For 10 crystals that contain oxygen, the table gives the minimum direct gaps as we calculate them with RPBE, using Quantum ESPRESSO 7.5. All structures have already been relaxed with PBEsol, and we use them as they are. The column of mean atomic masses needs no calculation, since the formula fixes it.

```
crystal                    minimum direct gap (eV)  mean atomic mass (u)
Al2O3 (Pbcn)                                 5.715                 20.39
Sc2O3 (Pbcn)                                 3.783                 27.58
Ga2O3 (Pbcn)                                 2.826                 37.49
ZrO2 (Pbcn)                                  3.907                 41.07
CaSnO3 (R-3)                                 3.593                 41.36
Cs2S3N2O3 (Pm)                               1.368                 43.80
W3MoO12 (P4)                                 0.820                 52.47
In2O3 (Pbcn)                                 1.144                 55.53
HfTiSn2O6 (I4mm)                             2.255                 55.98
HfPbO3 (cubic perovskite)                    2.599                 86.74
```

Sorting the rows by minimum direct gap shows that the mean atomic mass mostly drops along the way, so a larger minimum direct gap tends to mean a lower mean atomic mass. HfPbO3 and W3MoO12 go against this tendency. The minimum direct gap of HfPbO3 is larger (2.599 eV against 0.820 eV), yet its mean atomic mass is higher (86.74 u against 52.47 u).